UPET 0.3.1 calculations with PET-MAD-S 1.6+D3(BJ) gave the elastic constant C12 and maximum zone-centre phonon frequency without LO shift of the 14 crystals of space group R-3m tabulated below. The mean atomic mass is taken from the formula, not from any calculation.

```
crystal	C12 (GPa)	mean atomic mass (u)	max. phonon at Γ, no LO shift (cm⁻¹)
CdPtBr6	6.21	98.36	224
KSbS2	22.50	56.24	248
AgHF2	42.72	36.72	1480
BaSr3F8	49.13	46.01	358
NaSbF4	53.05	36.79	439
CaPbF4	60.67	53.88	328
LiBiF4	68.27	48.65	465
YSc2InN4	98.56	43.71	661
BaZnCl2F2	102.55	51.93	442
YSc2Al2N5	125.05	30.28	745
V3Al3N8	125.14	24.70	846
YAlN2	127.24	35.98	681
ZnGeN2	153.36	41.51	683
Si3C3N8	174.96	16.60	1017
```

The elastic constant C12 ranges from 6.21 GPa for CdPtBr6 to 174.96 GPa for Si3C3N8. A higher elastic constant C12 tends to go with a lower mean atomic mass. Against this, BaZnCl2F2 has a higher elastic constant C12 than AgHF2 (102.55 GPa against 42.72 GPa) but a higher mean atomic mass (51.93 u against 36.72 u).